A table of band gaps for crystals that contain sodium

This table gives calculated band gaps for 11 crystals that contain sodium. The calculations used PBE and were run in VASP. The geometries used here had been relaxed with LDA first. Unlike the other columns, the mean atomic mass needs no calculation. The formula gives it.

\begin{tabular}{lrrr}
\hline
crystal & structure & band gap (eV) & mean atomic mass (u) \\
\hline
Na2Au & I4/mcm & 0.00 & 81 \\
Na2Ta2S5O & I4/mmm & 0.00 & 58 \\
NaTaS2O & P4/mmm & 0.00 & 57 \\
NaTaSO2 & P4/mmm & 1.43 & 54 \\
NaTaO3 & cubic perovskite & 2.40 & 50 \\
Na2Li2Ta3NbO12 & R3 & 3.37 & 44 \\
NaLiTaNbO6 & R3 & 3.28 & 40 \\
Na2Li2TaNb3O12 & R3 & 3.23 & 36 \\
NaNbO3 & R3c & 2.79 & 33 \\
NaLiNb2O6 & R3 & 3.23 & 31 \\
NaCNO & R3m & 4.63 & 16 \\
\hline
\end{tabular}

On the whole, the band gap drops as the mean atomic mass rises, though not in every case. Na2Li2Ta3NbO12 and NaNbO3 go against this. Na2Li2Ta3NbO12 has the higher mean atomic mass (44 u against 33 u), yet its band gap is larger (3.37 eV against 2.79 eV). In the table, 3 crystals contain sulfur. Their mean band gap is 0.48 eV, compared with 2.87 eV for the rest.